The table below lists density of states near the Fermi level, work function and surface energy for 9 films with (11-20) faces, all calculated with PBEsol in VASP 6.6.1.

| crystal | crystal structure | film | DOS within 0.2 eV of the Fermi level (states/eV per atom) | work function (eV) | surface energy (J/m²) |
|---|---|---|---|---|---|
| TiNb4AlC2(11-20) | P-6m2 | 7.7 Å | 0.769 | 3.53 | 2.8 |
| CrMoCN(11-20) | P3m1 | 8.3 Å | 0.515 | 4.28 | 2.7 |
| Al5NiCuPt2(11-20) | P3m1 | 6.1 Å | 0.521 | 4.64 | 1.5 |
| Al2CS(11-20) | R3m | 10.2 Å | 0.251 | 4.06 | 1.2 |
| In2Ni2Au(11-20) | P3m1 | 8.6 Å | 0.534 | 4.51 | 1.2 |
| Si9C(11-20) | R3m | 5.5 Å | 0.325 | 5.01 | 1.1 |
| GaInP2(11-20) | R-3m | 5.6 Å | 0.688 | 4.75 | 0.8 |
| Cr2Te3(11-20) | R-3 | 10.2 Å | 0.484 | 4.94 | 0.7 |
| PdSe(11-20) | NiAs type | 7.6 Å | 0.574 | 5.08 | 0.6 |

In most cases a larger work function goes along with a lower surface energy. Al5NiCuPt2(11-20) and Al2CS(11-20) are a case where it does not hold. Al5NiCuPt2(11-20) has 4.64 eV for work function and Al2CS(11-20) has 4.06 eV, yet the surface energy of Al5NiCuPt2(11-20) is higher, at 1.5 J/m² against 1.2 J/m².